Calculated formation energy, mean nearest-neighbour distance and density of crystals of two elements

We calculated the formation energy, mean nearest-neighbour distance and density of 18 crystals of two elements with PET-OMAD-S in UPET 0.3.1 and give the results in the table. Unlike the other columns, the mean atomic mass comes from the formula, not from the calculations.

```
crystal             formation energy (eV/atom)  mean atomic mass (u)  mean nearest-neighbour distance (Å)  density (g/cm³)
KPb3 (R-3m)                            −0.1237                   165                               3.3429             8.53
Hf2Cd (I4/mmm)                         −0.1079                   156                               3.0450            12.40
Hf5Ga3 (P6_3/mcm)                      −0.4746                   138                               2.7443            11.97
NbRh (Pmma)                            −0.4067                    98                               2.7212            10.56
GeSn (P-6m2)                            0.0326                    96                               2.5594             5.57
Nb8In (I4/mmm)                          0.0289                    95                               2.8046             8.79
ScPd3 (Cu3Au type)                     −0.8642                    91                               2.7905             9.84
V3Au (Cu3Au type)                       0.0346                    87                               2.6998            10.44
ZrSe2 (P4_2/nmc)                       −1.0878                    83                               2.6622             5.92
LiLa (CsCl type)                        0.0882                    73                               3.3076             4.35
AlCu7 (P2/m)                           −0.0635                    59                               2.5174             8.37
Ge2C (I4_1/amd)                         0.5496                    52                               2.0394             5.75
GeS (rock salt)                        −0.2798                    52                               2.6702             4.57
Al3Cu4 (C2/m)                          −0.1751                    48                               2.5329             6.21
P2Se (I4_1/amd)                         0.1447                    47                               2.4655             4.62
Ti2N (I4_1/amd)                        −1.4785                    37                               2.0294             4.93
SiS2 (rutile)                          −0.4290                    31                               2.2253             2.97
ScC (rock salt)                        −0.2186                    28                               2.3160             3.81
```

The formation energy is highest for Ge2C (0.5496 eV/atom) and lowest for Ti2N (−1.4785 eV/atom). In this table the density and the formation energy show no clear relation. Averaged over the 3 crystals that contain germanium, the formation energy is 0.1008 eV/atom. Over the rest it is −0.3422 eV/atom.